## Calculated substitution energy, distance to the site's neighbours and change in volume per atom for point defects in crystals that contain magnesium

This table holds calculated substitution energy, distance to the site's neighbours and change in volume per atom for 11 point defects in crystals that contain magnesium. The method was PET-OMat-S, and the program UPET.

| crystal | crystal structure | defect | substitution energy (eV) | mean distance to neighbours (Å) | change in volume (%) |
|---|---|---|---|---|---|
| MgZn2O3 | P3m1 | Au-doped, cell of 36 atoms | 6.939 | 2.2879 | 1.7 |
| MgSiN2 | Pna2_1 | Mn-doped, cell of 32 atoms | 2.141 | 2.1176 | 0.3 |
| MgGeAs2 | I-42d | Cu-doped, cell of 40 atoms | 1.648 | 2.3741 | −0.6 |
| MgSe | zinc blende | Ti-doped, cell of 54 atoms | 1.547 | 2.5651 | 0.0 |
| Mg2CuAgSb2 | R3m | Cd-doped, cell of 24 atoms | 0.831 | 2.9310 | 3.8 |
| MgCd5S6 | P3m1 | Te-doped, cell of 36 atoms | 0.648 | 2.7988 | 1.9 |
| MgMnTeSe | Cm | Bi-doped, cell of 32 atoms | 0.581 | 3.0075 | 2.7 |
| Li2MgBi | P4/mmm | Pb-doped, cell of 32 atoms | 0.485 | 3.1005 | −0.2 |
| MgTa2O6 | P4_2/mnm | Hf-doped, cell of 36 atoms | 0.174 | 2.0773 | 1.0 |
| Mg3Sc2Ru | P4/mmm | Cd-doped, cell of 54 atoms | −0.299 | 3.1530 | −0.3 |
| MgGeN2 | Pna2_1 | Si-doped, cell of 32 atoms | −2.308 | 1.7756 | −1.4 |

Of all entries, Cd-doped Mg3Sc2Ru has the largest distance to the site's neighbours (3.1530 Å) and Si-doped MgGeN2 the smallest (1.7756 Å). A plot of the change in volume per atom against the distance to the site's neighbours for these crystals would show no clear trend.

Each defect is neutral. Atoms added or removed are exchanged with the pure elements, and the energies refer to this.